# Volume per atom and density of crystals of three elements

Calculated values of volume per atom and density are given for 10 crystals of three elements. The calculations used vdW-DF-cx in VASP. Mean atomic masses are taken from the formulae, not from the calculations.

| crystal | volume per atom (Å³) | density (g/cm³) | mean atomic mass (u) |
|---|---|---|---|
| TaRh6W (P4/mmm) | 14.1 | 14.45 | 122.8 |
| TaCo6W (P4/mmm) | 11.4 | 13.08 | 89.8 |
| Bi2Te2O (R-3m) | 26.8 | 8.53 | 137.8 |
| Zr2TaSi2 (P4/mbm) | 17.4 | 8.02 | 83.9 |
| Bi2Te2Se (R-3m) | 31.9 | 7.82 | 150.4 |
| Bi2Te2S (R-3m) | 30.8 | 7.60 | 141.0 |
| ScAuTe2 (R-3m) | 31.4 | 6.56 | 124.3 |
| Cd2SeS (R-3m) | 21.3 | 6.55 | 84.0 |
| Sn2AsI (R-3m) | 30.0 | 6.09 | 109.8 |
| ZrNCl (R-3m) | 17.3 | 4.49 | 46.9 |

The volume per atom and the mean atomic mass broadly move together: crystals with a larger volume per atom generally have a higher mean atomic mass. For Cd2SeS and TaRh6W the order is different: Cd2SeS has the larger volume per atom (21.3 Å³ versus 14.1 Å³), while its mean atomic mass (84.0 u) is lower than that of TaRh6W (122.8 u).

Of all the entries, Bi2Te2Se has the largest volume per atom, at 31.9 Å³. The smallest volume per atom, 11.4 Å³, is found for TaCo6W. Down one group of the periodic table, the volume per atom increases step by step: Bi2Te2O 26.8 Å³, Bi2Te2S 30.8 Å³, Bi2Te2Se 31.9 Å³. Of the entries, 3 contain tantalum. Their mean volume per atom is 14.3 Å³, compared with 27.1 Å³ for the others.